# Data for point defects in crystals that contain tellurium: maximum atomic spin moment and gap between filled and empty levels

Listed here are the maximum atomic spin moment and gap between filled and empty levels of 6 point defects in crystals that contain tellurium, each value calculated with PBE in GPAW 26.7.0.

| crystal | crystal structure | defect | max. spin moment of an atom (μB) | gap between filled and empty levels (eV) |
|---|---|---|---|---|
| Zn2Pb4Te5Se | Pm | 10% P | 0.114 | 0.00 |
| Sn4TeSe2S5 | Cm | S vacancy (site 4 of 4), cell of 23 atoms | 0.005 | 0.00 |
| Pb5TeS4 | R-3m | Pb vacancy (site 2 of 3), cell of 29 atoms | 0.000 | 0.00 |
| ScSb3Te4Se2 | – | Ti-doped, sheet, cell of 20 atoms | 0.635 | 0.03 |
| CrGeTe3 | – | 25% V, sheet | 2.861 | 0.04 |
| Al2CdTe4 | I-4 | Al vacancy (site 1 of 2), cell of 34 atoms | 0.193 | 0.31 |

A mean gap between filled and empty levels of 0.01 eV is found for the 3 crystals that contain selenium, against 0.12 eV for the remaining ones. In most pairs of crystals, the one with the larger gap between filled and empty levels also has the larger maximum atomic spin moment. I note the Al vacancy in Al2CdTe4 and Ti-doped ScSb3Te4Se2 as one departure from the rule. The gap between filled and empty levels of the Al vacancy in Al2CdTe4 (0.31 eV) is larger than that of Ti-doped ScSb3Te4Se2 (0.03 eV), and still its maximum atomic spin moment, 0.193 μB, is smaller than 0.635 μB.